We consider here 9 crystals that contain nitrogen, whose minimum optical phonon frequency, volume per atom, maximum zone-centre phonon frequency without LO shift and formation energy were computed with HSE06 in the unnamed code and are listed in the table that follows.

| crystal | structure | min. optical phonon at Γ (cm⁻¹) | volume per atom (Å³) | max. phonon at Γ, no LO shift (cm⁻¹) | formation energy (eV/atom) |
|---|---|---|---|---|---|
| MgVN2 | P3m1 | −1074.14 | 10.35 | 721.6 | −0.886 |
| Y3CuN | Pm-3m | 64.11 | 21.40 | 358.6 | −0.691 |
| HfCdN2 | P3m1 | 66.65 | 13.61 | 673.2 | −0.825 |
| ZrHf2N | Cmmm | 114.63 | 17.72 | 632.6 | −0.994 |
| GaIn3N4 | P-43m | 125.92 | 14.35 | 624.3 | −0.040 |
| Al4GaN5 | R-3m | 140.19 | 8.42 | 868.5 | −1.093 |
| TaMoN2 | Pmma | 144.63 | 10.15 | 673.3 | −0.676 |
| NbN | NiAs type | 185.05 | 10.45 | 693.1 | −1.267 |
| Li3N | ReO3 type | 268.33 | 14.20 | 687.8 | −0.369 |

Taken as a whole, the table shows the maximum zone-centre phonon frequency without LO shift decreasing as the volume per atom increases, albeit not in every case. The tendency does not hold for NbN and TaMoN2. Although the volume per atom of NbN is larger (10.45 Å³ as against 10.15 Å³), its maximum zone-centre phonon frequency without LO shift of 693.1 cm⁻¹ is higher than the 673.3 cm⁻¹ of TaMoN2. No crystal in the table exceeds Al4GaN5 in maximum zone-centre phonon frequency without LO shift (868.5 cm⁻¹), and none falls below Y3CuN (358.6 cm⁻¹).

Where a phonon frequency in the table is negative, it stands for an imaginary frequency. Such a frequency means that the crystal is not stable in the structure considered.